We calculated the volume per atom and density of 9 crystals of space group Pm. The method was PBE. The calculations ran in VASP. The mean atomic mass was not calculated. It is taken from the formula.

```
crystal      volume per atom (Å³)  mean atomic mass (u)  density (g/cm³)
Zn3CdSe2S2                 23.314                  66.3             4.72
Zn2PbSb                    23.307                 114.9             8.19
Cu4AgAs3S4                 20.120                  59.6             4.92
In2Cu3PdSn2                19.356                  95.5             8.19
Si11C                      18.544                  26.7             2.39
Au3Pd3Sn2                  17.989                 143.4            13.24
Ni3Ag3Sn2                  16.328                  92.1             9.37
Ni2PtRuGe4                 15.049                  88.0             9.71
Ta3Nb3CN5                  11.654                  75.3            10.73
```

Au3Pd3Sn2 has the highest density, with 13.24 g/cm³. Si11C has the lowest, with 2.39 g/cm³. Crystals with a higher density mostly have a smaller volume per atom. The tendency does not hold for Zn2PbSb and Si11C. The density of Zn2PbSb is 8.19 g/cm³, that of Si11C is 2.39 g/cm³. The volume per atom of Zn2PbSb is 23.307 Å³, that of Si11C is 18.544 Å³, so it is larger for Zn2PbSb. Compare Zn2PbSb with Si11C. Zn2PbSb has more volume per atom. But its mean atomic mass is 114.9 u, while that of Si11C is 26.7 u. Because density is mass over volume, the heavier atoms make Zn2PbSb the denser crystal. Compare Au3Pd3Sn2 with Ni2PtRuGe4. The density is 13.24 g/cm³ for Au3Pd3Sn2 and 9.71 g/cm³ for Ni2PtRuGe4. Au3Pd3Sn2 thus has the higher density. Its volume per atom is nevertheless larger, with 17.989 Å³ versus 15.049 Å³. This is another exception. Au3Pd3Sn2 has the larger volume per atom. Still, it is the denser of the two. Its atoms are heavier on average, 143.4 u against 88.0 u for Ni2PtRuGe4. Density is mean atomic mass over volume per atom, so this explains the result. 3 crystals in the table contain tin. Their mean density is 10.27 g/cm³. The mean for the others is 6.78 g/cm³.